### Point defects in crystals that contain chromium: distance to the site's neighbours, maximum atomic spin moment and change in volume per atom

This table holds distance to the site's neighbours, maximum atomic spin moment and change in volume per atom for 6 point defects in crystals that contain chromium. The values come from r2SCAN+rVV10 calculations in the unnamed plane-wave code.

| crystal | crystal structure | defect | mean distance to neighbours (Å) | max. spin moment of an atom (μB) | change in volume (%) |
|---|---|---|---|---|---|
| MgMnCr4Se8 | F-43m | Co-doped, cell of 28 atoms | 2.53 | 4.3 | -0.5 |
| CrRh3 | Cu3Au type | Fe-doped, cell of 32 atoms | 2.67 | 3.3 | -0.3 |
| MgCrF6 | R-3 | Fe-doped, cell of 32 atoms | 1.85 | 3.5 | -0.2 |
| CrF2 | P2_1/c | Ag-doped, −1.2% biaxial strain in the (100) plane, cell of 36 atoms | 2.35 | 3.1 | 0.6 |
| Rb3Cr2Cl9 | P6_3/mmc | W-doped, cell of 28 atoms | 2.43 | 2.6 | 0.6 |
| CrIr3 | Cu3Au type | Mo-doped, cell of 32 atoms | 2.70 | 2.4 | 0.7 |

As a rule, a larger change in volume per atom goes with a smaller maximum atomic spin moment in this table. Fe-doped MgCrF6 runs against this: its change in volume per atom is larger than that of Fe-doped CrRh3 (-0.2 % against -0.3 %), but its maximum atomic spin moment is larger (3.5 μB against 3.3 μB).